Table contents: minimum direct gaps of 12 crystals of four elements, from LAK calculations performed with VASP. Structural relaxation was performed with PBE before the property calculations. The mean atomic mass column is obtained from composition alone, not from the calculations.

| crystal | structure | mean atomic mass (u) | minimum direct gap (eV) |
|---|---|---|---|
| LuScSi2O7 | C2 | 35.3 | 5.368 |
| SrHfAl2O6 | Imm2 | 41.6 | 4.744 |
| Sr2HfTiO6 | I4/m | 49.8 | 3.313 |
| K2CdSiSe4 | I-4 | 66.8 | 2.677 |
| Sr2NbBiO6 | Pmm2 | 57.3 | 2.491 |
| NbPb2SbO6 | Amm2 | 72.5 | 1.963 |
| K2SnPbBr6 | P4/mmm | 88.4 | 1.503 |
| ZnSn3Te3Se | R3m | 110.4 | 0.873 |
| CsBiTeSe | Pmm2 | 137.1 | 0.791 |
| Zn2HgSn3P6 | P-4m2 | 72.8 | 0.682 |
| Ge5Te3SeS | I4mm | 85.7 | 0.287 |
| Ge6Te3Se2S | C2/m | 84.0 | 0.224 |

The minimum direct gap ranges from 0.224 eV for Ge6Te3Se2S to 5.368 eV for LuScSi2O7. Crystals with a larger minimum direct gap tend to have a lower mean atomic mass.

Compared with Zn2HgSn3P6, K2SnPbBr6 has a larger minimum direct gap (1.503 eV against 0.682 eV), while its mean atomic mass is higher (88.4 u against 72.8 u). Averaged over the 5 crystals that contain oxygen, the minimum direct gap is 3.576 eV. The other crystals average 1.005 eV.

Calculations of this type do not determine synthesisability. Several of the crystals considered may exist only on paper.